Listed below are 14 films with (010) faces that contain selenium with their mean nearest-neighbour distance, band gap and electron affinity. The values were calculated in the unnamed code at the HSE06 level.

| crystal | crystal structure | film | mean nearest-neighbour distance (Å) | band gap (eV) | electron affinity (eV) |
|---|---|---|---|---|---|
| Pb7Se2S5(010) | C2/m | 8.5 Å | 2.742 | 1.079 | 3.64 |
| MgSn2Pb2Se5(010) | Imm2 | 12.0 Å | 2.746 | 1.144 | 3.35 |
| Cd4HgTe4Se(010) | Imm2 | 11.4 Å | 2.743 | 1.523 | 4.19 |
| Ag2SnTe2Se(010) | Cmc2_1 | 6.7 Å | 2.682 | 1.663 | 4.13 |
| InCdAgSe3(010) | Cm | 10.7 Å | 2.580 | 1.813 | 4.28 |
| Zn4CdTeSe4(010) | Imm2 | 6.2 Å | 2.476 | 1.920 | 3.54 |
| SrAgBiSe3(010) | P2_1/m | 8.4 Å | 2.717 | 2.018 | 3.63 |
| Ag2SiSe3(010) | Cmc2_1 | 10.8 Å | 2.361 | 2.081 | 3.88 |
| Mg6Se5S(010) | C2/m | 11.5 Å | 2.586 | 2.147 | 3.43 |
| ZnGaAgSe3(010) | Cm | 6.0 Å | 2.416 | 2.482 | 3.71 |
| La2SeNF(010) | C2/m | 8.1 Å | 2.399 | 2.631 | 1.82 |
| Mg2Cd3Te3Se2(010) | Cm | 6.7 Å | 2.636 | 2.656 | 3.37 |
| Mg2CdSe3(010) | Cc | 6.3 Å | 2.531 | 3.160 | 3.36 |
| Mg2CdSeS2(010) | Cmc2_1 | 10.7 Å | 2.437 | 3.367 | 3.41 |

Crystals with a larger band gap mostly had a smaller mean nearest-neighbour distance. Mg2CdSe3(010) and Ag2SiSe3(010) went against this. With a band gap of 3.160 eV, Mg2CdSe3(010) exceeded Ag2SiSe3(010), at 2.081 eV, yet the mean nearest-neighbour distance of Mg2CdSe3(010) was 2.531 Å and thus larger than the 2.361 Å of Ag2SiSe3(010).